Crystals of space group R3m, volume per atom, elastic constant C33 and maximum zone-centre phonon frequency without LO shift from calculation

For 9 crystals of space group R3m, the volume per atom, elastic constant C33 and maximum zone-centre phonon frequency without LO shift given below were calculated with PET-OMat-S using UPET 0.3.1.

```
crystal       volume per atom (Å³)  C33 (GPa)  max. phonon at Γ, no LO shift (cm⁻¹)
KLaTeS                        34.2       43.3                                196.81
ZnPb3Se3S                     32.8       55.0                                284.14
Al2SbP                        25.3      122.8                                404.92
MgGeSeS                       20.8       89.9                                255.17
NiGeTeS                       19.0       86.1                                204.17
Ga7P5N2                       18.2      196.9                                582.17
Zr2Co2SbP                     17.1      246.5                                290.11
Ni2PdRu2Si10                  14.7      175.6                                350.78
HfTi3CN3                      10.3      448.9                                655.54
```

A higher elastic constant C33 tends to go with a smaller volume per atom. Al2SbP departs from this: its elastic constant C33 is higher than that of NiGeTeS (122.8 GPa against 86.1 GPa), yet its volume per atom is larger (25.3 Å³ against 19.0 Å³).